Table of mean nearest-neighbour distance and density for crystals of two elements

This table gives calculated values of the mean nearest-neighbour distance and density for 8 crystals of two elements. The calculations were carried out with r2SCAN in the unnamed plane-wave code. The mean atomic mass is derived from the composition given by the formula, not from any calculation.

```
crystal	structure	mean atomic mass (u)	mean nearest-neighbour distance (Å)	density (g/cm³)
Au2Pt	Immm	196.3	2.85	19.52
InHg	WC type	157.7	3.15	10.11
MoC	WC type	54.0	2.19	8.67
Mn5C2	C2/c	42.7	1.95	8.07
Sc2Se3	Immm	65.4	2.69	4.43
YGa6	Pm-3m	72.5	2.56	4.23
Sc2O3	P-3m1	27.6	2.10	4.17
Al3Cu	C2/m	36.1	2.66	4.08
```

In general, the mean atomic mass is higher where the mean nearest-neighbour distance is larger, with some exceptions. Not every pair follows this rule. With 2.66 Å against 2.19 Å, Al3Cu has a larger mean nearest-neighbour distance than MoC, but its mean atomic mass is lower: 36.1 u compared with 54.0 u. The mean nearest-neighbour distance ranges from 1.95 Å for Mn5C2 to 3.15 Å for InHg.